Computed work function and surface energy of selected films that contain gold

The work function and surface energy in this table were calculated for 7 films that contain gold with PBEsol. The calculations were run in VASP 6.6.1.

| crystal | crystal structure | film | work function (eV) | surface energy (J/m²) |
|---|---|---|---|---|
| AuSn4(110) | Ccce | 8.5 Å | 4.151 | 0.520 |
| InAu(110) | P4/mmm | 15.6 Å | 4.337 | 0.483 |
| AuSn2(001) | Pbca | 11.8 Å | 4.351 | 0.624 |
| AgAu2Sn(010) | Cmcm | 10.2 Å | 4.640 | 0.572 |
| AgAu(101) | P4/mmm | 14.1 Å | 4.916 | 1.005 |
| Au3Pd(111) | Cu3Au type | 9.3 Å | 5.376 | 1.163 |
| NiAu3(111) | Cu3Au type | 4.6 Å | 5.451 | 1.166 |

- As a rule, though with some exceptions, the crystals with the higher surface energies also have the larger work functions.
- For AuSn4(110) (surface energy 0.520 J/m², work function 4.151 eV) and InAu(110) (surface energy 0.483 J/m², work function 4.337 eV), the tendency fails: the higher surface energy belongs to AuSn4(110), yet its work function is smaller.
- For the 3 crystals in the table that contain tin, the mean surface energy comes to 0.572 J/m². The remaining crystals have a mean of 0.954 J/m².